Calculated bulk modulus, maximum zone-centre phonon frequency without LO shift and Young's modulus for crystals of space group Pm

This table covers 14 crystals of space group Pm. It gives their bulk modulus, maximum zone-centre phonon frequency without LO shift and Young's modulus, calculated with MACE-MPA-0. The program was MACE.

```
crystal,bulk modulus (GPa),"max. phonon at Γ, no LO shift (cm⁻¹)",Young's modulus (GPa)
Co2NiRuGe4,141,257.9,163.9
Co3PtSi3Ge,178,385.1,217.8
BaSrIn2As2,35,152.7,52.5
Al3CoNiCu,162,349.9,183.3
BaSrAl2As2,43,263.7,51.8
CoNi2IrSi4,172,394.6,206.7
BaSrGa2As2,44,178.2,55.1
HfPt7Si8,171,378.5,144.5
Pd3PtSi3Ge,144,326.1,149.8
AlCd2Pd,56,272.2,54.8
NiPdSi2,153,366.3,170.8
PdPt3Si4,179,362.3,175.8
ZrTi2TaSi4,155,400.5,231.5
NiPdRu6Si4,253,330.5,225.5
```

Of all entries, NiPdRu6Si4 has the highest bulk modulus: 253 GPa. At the other end is BaSrIn2As2, with 35 GPa. As a rule, the Young's modulus is higher where the bulk modulus is higher. The rule is not strict. Not every pair fits. For PdPt3Si4 the bulk modulus is 179 GPa and the Young's modulus is 175.8 GPa. For ZrTi2TaSi4 they are 155 GPa and 231.5 GPa. The Young's modulus of PdPt3Si4 is lower, although its bulk modulus is higher. HfPt7Si8 and NiPdSi2 form a further exception. With 171 GPa, HfPt7Si8 has a higher bulk modulus than NiPdSi2 with 153 GPa. But the Young's modulus of HfPt7Si8 is lower: 144.5 GPa for HfPt7Si8, 170.8 GPa for NiPdSi2. Series: BaSrAl2As2 43 GPa, BaSrGa2As2 44 GPa, BaSrIn2As2 35 GPa. One element is replaced by the next one down its group. The bulk modulus shows no steady trend. The mean bulk modulus is 41 GPa for the 3 crystals that contain barium, and 160 GPa for the rest.